Table of elastic constant C13 and elastic constant C11 for crystals of space group R3m

For 6 crystals of space group R3m, we calculated the elastic constant C13 and elastic constant C11 with MACE-MPA-0, using MACE, and collect the results in the following table. The mean atomic mass in the table is not a result of the calculations. It follows directly from the chemical formula.

```
crystal     C13 (GPa)  C11 (GPa)  mean atomic mass (u)
HfSnO3          77.55      228.8                  69.0
Hf2Si3C5        66.60      190.0                  50.1
Mg2Zn2SnO5      50.65       87.8                  37.8
Pt4TeS7         37.90       80.4                  94.4
ScTlTeSe        21.63       63.0                 114.0
CdSnTeSe        27.91       62.1                 109.4
```

Looking down the table, one sees that the elastic constant C11 mostly follows the elastic constant C13: crystals with a higher elastic constant C13 usually have a higher elastic constant C11. CdSnTeSe is an exception to this trend: its elastic constant C13 is higher than that of ScTlTeSe (27.91 GPa against 21.63 GPa), yet its elastic constant C11 is lower (62.1 GPa against 63.0 GPa). Of all entries, HfSnO3 shows the highest elastic constant C13, at 77.55 GPa, while ScTlTeSe shows the lowest elastic constant C13, at 21.63 GPa.